In the table, 8 crystals that contain barium appear with their bulk modulus, minimum optical phonon frequency and band gap. Each value was calculated with PBEsol in the unnamed code.

```
crystal                     bulk modulus (GPa)  min. optical phonon at Γ (cm⁻¹)  band gap (eV)
Ba3InO (Pm-3m)                            36.4                             36.6           0.00
BaGe5 (P6/mmm)                            55.2                             49.7           0.00
BaTiO3 (R3m)                             122.8                            164.1           2.32
Ba2ZrTiSe6 (Fm-3m)                        66.4                            -59.2           0.00
BaSO4 (Cmcm)                              48.2                             31.6           5.70
Ba2ZrTiS6 (Fm-3m)                         79.8                            -85.8           0.00
Ba2NbGaO6 (P4/mmm)                       159.7                            -59.1           0.64
BaTiSe3 (cubic perovskite)                67.5                             33.6           0.00
```

Knowing the minimum optical phonon frequency of a crystal in this set did not tell us much about its band gap. Of all entries, BaTiO3 had the highest minimum optical phonon frequency (164.1 cm⁻¹) and Ba2ZrTiS6 the lowest minimum optical phonon frequency (-85.8 cm⁻¹). With PBEsol, calculated band gaps tend to come out smaller than the measured values. We read each negative entry in the phonon table as an imaginary frequency. Such a frequency meant that the structure, as it was built, was not stable.